The following table collects refractive index and band gap for 9 crystals that contain bromine. These are calculated values, obtained with PBE+D3(BJ) using the unnamed plane-wave code.

```
crystal    structure  long-wavelength refractive index  band gap (eV)
Au2IBr        I4_1md                               2.4           1.70
Cd3Br2Cl4        P-1                               1.9           2.99
Cd3Br5Cl          Cm                               2.0           2.75
BeBr2           Ibam                               1.8           5.34
Sc2Br3Cl3         R3                               2.0           3.05
NbS2Br2         C2/m                               2.4           1.31
LiAsBr4         C2/m                               2.3           1.94
Sc2H3Br3         R32                               2.5           1.87
BeIBr           Ima2                               1.9           4.46
```

Among the crystals in the table, BeBr2 has the largest band gap (5.34 eV), and NbS2Br2 has the smallest band gap (1.31 eV). There is a tendency in the table for the refractive index to be lower where the band gap is larger. An exception is Sc2H3Br3. Its band gap (1.87 eV) is larger than that of NbS2Br2 (1.31 eV), while its refractive index (2.5) is higher than that of NbS2Br2 (2.4).